### Table of change in volume per atom and distance to the site's neighbours for point defects in crystals that contain silicon

This table collects calculated change in volume per atom and distance to the site's neighbours for 16 point defects in crystals that contain silicon, obtained with SevenNet-0 in SevenNet.

| crystal | crystal structure | defect | change in volume (%) | mean distance to neighbours (Å) |
|---|---|---|---|---|
| SiC | wurtzite | N-doped, cell of 36 atoms | -0.573 | 1.9030 |
| Pt4Si3Ge | Pm | Zn-doped, cell of 32 atoms | -0.075 | 2.6926 |
| Si3Sn | P-4m2 | As-doped, cell of 32 atoms | -1.209 | 2.4327 |
| Mn3Si | Fm-3m | 25% Ge | 0.989 | 2.4775 |
| Si5Ge7 | Cm | 6.67% In | 1.694 | 2.5949 |
| HfSiGeSnO8 | Imm2 | Bi-doped, cell of 48 atoms | 1.822 | 2.2270 |
| V2SiC | R-3m | 14.3% N | -1.031 | 1.9793 |
| Si5GeN8 | R-3m | 6.25% C | 1.491 | 1.8857 |
| Si2Sn | Cm | 12.5% C | -7.443 | 2.0840 |
| Si6SnC7 | R3m | 4.76% B | 1.202 | 2.0341 |
| LaRu2Si2 | I4/mmm | Ga-doped, cell of 25 atoms | 1.048 | 2.5036 |
| ZrSiC2 | P6_3mc | 6.25% N | -0.674 | 1.9942 |
| Si6GeC | R3m | P-doped, cell of 32 atoms | -0.273 | 2.0174 |
| SnSiO4 | Cmmm | F-doped, +0.8% biaxial strain in the (001) plane, cell of 24 atoms | 1.483 | 1.8342 |
| Si5Sn3 | Pm | 10% B | -5.464 | 2.2053 |
| Mg2SiO4 | P-3m1 | 6.25% N | 1.251 | 1.7407 |

Of all entries, Zn-doped Pt4Si3Ge has the largest distance to the site's neighbours, 2.6926 Å, and Mg2SiO4 with 6.25% N the smallest, 1.7407 Å. Sorting by change in volume per atom gives no clear order in distance to the site's neighbours.